We computed the formation energy, volume per atom, degree of spin polarisation near the Fermi level and density of 11 crystals that contain iron with PBEsol in SIESTA 5.4.2. The values are listed below.

| crystal | formation energy (eV/atom) | volume per atom (Å³) | degree of spin polarisation (%) | density (g/cm³) |
|---|---|---|---|---|
| FeNiPdPt (Pmmm) | -0.137 | 13.1 | 56 | 13.22 |
| MnFeCoPt (P4mm) | -0.080 | 12.6 | 49 | 11.98 |
| Fe5Co3 (Im-3m) | -0.052 | 11.1 | 21 | 8.55 |
| FePd (P4/mmm) | -0.049 | 13.2 | 60 | 10.20 |
| Fe2Co3Pd3 (P4mm) | -0.014 | 12.3 | 59 | 10.23 |
| FeNi (WC type) | 0.008 | 10.7 | 48 | 8.85 |
| FeCo2 (C2/m) | 0.035 | 10.7 | 55 | 8.95 |
| MnFe2Co (Pmmm) | 0.041 | 11.0 | 55 | 8.55 |
| FePd (CsCl type) | 0.090 | 13.6 | 85 | 9.93 |
| FeCu (WC type) | 0.169 | 11.2 | 35 | 8.83 |
| Fe2Ni (antifluorite) | 0.622 | 13.0 | 71 | 7.25 |

- In most cases, a larger volume per atom goes together with a higher degree of spin polarisation near the Fermi level.
- A comparison of FeCu with FeCo2 runs against this tendency: FeCu has a larger volume per atom (11.2 Å³ against 10.7 Å³), and yet its degree of spin polarisation near the Fermi level, 35 %, is lower than the 55 % of FeCo2.
- Here, too, the tendency does not hold for Fe5Co3 compared with FeNi. With 11.1 Å³, Fe5Co3 has the larger volume per atom of the two (against 10.7 Å³ for FeNi), but its degree of spin polarisation near the Fermi level, 21 %, is lower than that of FeNi, 48 %.